# Defect formation energy, maximum shift of a host atom and outward shift of the neighbours for a set of point defects in crystals that contain silicon

In the table below, 7 point defects in crystals that contain silicon are listed together with their defect formation energy, maximum shift of a host atom and outward shift of the neighbours, which were calculated with PBE using VASP.

| crystal | crystal structure | defect | defect formation energy (eV) | max. shift of a host atom (Å) | mean outward shift of neighbours (Å) |
|---|---|---|---|---|---|
| Si2Ge3Sn | Imm2 | Si-on-Sn antisite, cell of 30 atoms | -0.236 | 0.19 | -0.2 |
| Si5Ge | Cmc2_1 | Si-on-Ge antisite, cell of 36 atoms | -0.187 | 0.05 | 0.0 |
| Si7Ge | P-4m2 | Ge-on-Si antisite (site 2 of 4), −3% biaxial strain in the (001) plane, cell of 32 atoms | -0.136 | 0.04 | 0.0 |
| CrSi2 | I4/mmm | Cr-on-Si antisite, cell of 27 atoms | 1.545 | 0.04 | 0.0 |
| WMoSi4 | P4/mmm | Si-on-Mo antisite, cell of 24 atoms | 5.297 | 0.04 | 0.0 |
| MgSiN2 | Pna2_1 | Mg vacancy, cell of 31 atoms | 5.991 | 0.24 | 0.2 |
| Si3N4 | Fd-3m | Si vacancy (6-fold site), cell of 27 atoms | 6.795 | 0.20 | 0.2 |

As a rule, the crystals with the higher defect formation energy are also those with the larger outward shift of the neighbours. Of the crystals listed, the Si vacancy in Si3N4 has the highest defect formation energy, at 6.795 eV, and the Si-on-Sn antisite in Si2Ge3Sn the lowest, at -0.236 eV.

The energies listed apply to neutral defects, where atoms are exchanged with the pure elements.